## Results for crystals of space group Pmn2_1 that contain boron, lattice parameter b, lattice parameter a and formation energy

For 6 crystals of space group Pmn2_1 that contain boron, lattice parameter b, lattice parameter a and formation energy were computed with r2SCAN, using the unnamed plane-wave code, and are collected below. The mean atomic mass is not a calculated result but follows directly from the formula.

```json
[
  {"crystal": "FeNiB2", "b (Å)": 5.132, "a (Å)": 3.065, "mean atomic mass (u)": 34.04, "formation energy (eV/atom)": -0.2088},
  {"crystal": "B2PN", "b (Å)": 5.066, "a (Å)": 2.881, "mean atomic mass (u)": 16.65, "formation energy (eV/atom)": -0.3567},
  {"crystal": "ScNbB2", "b (Å)": 6.476, "a (Å)": 3.163, "mean atomic mass (u)": 39.87, "formation energy (eV/atom)": -0.6721},
  {"crystal": "HfVB2", "b (Å)": 6.110, "a (Å)": 3.083, "mean atomic mass (u)": 62.76, "formation energy (eV/atom)": -0.7589},
  {"crystal": "HfTiB2", "b (Å)": 6.312, "a (Å)": 3.137, "mean atomic mass (u)": 61.99, "formation energy (eV/atom)": -0.8139},
  {"crystal": "HfNbB2", "b (Å)": 6.357, "a (Å)": 3.164, "mean atomic mass (u)": 73.25, "formation energy (eV/atom)": -0.8267}
]
```

Sorting by lattice parameter a roughly sorts by lattice parameter b as well, with a larger lattice parameter a usually meaning a larger lattice parameter b. Compared with ScNbB2, HfNbB2 has a larger lattice parameter a, 3.164 Å against 3.163 Å, and nevertheless a smaller lattice parameter b, 6.357 Å against 6.476 Å. Looking down the lattice parameter a column, the values run from 2.881 Å for B2PN to 3.164 Å for HfNbB2. The 3 crystals that contain hafnium have a mean lattice parameter a of 3.128 Å, against 3.036 Å for the rest.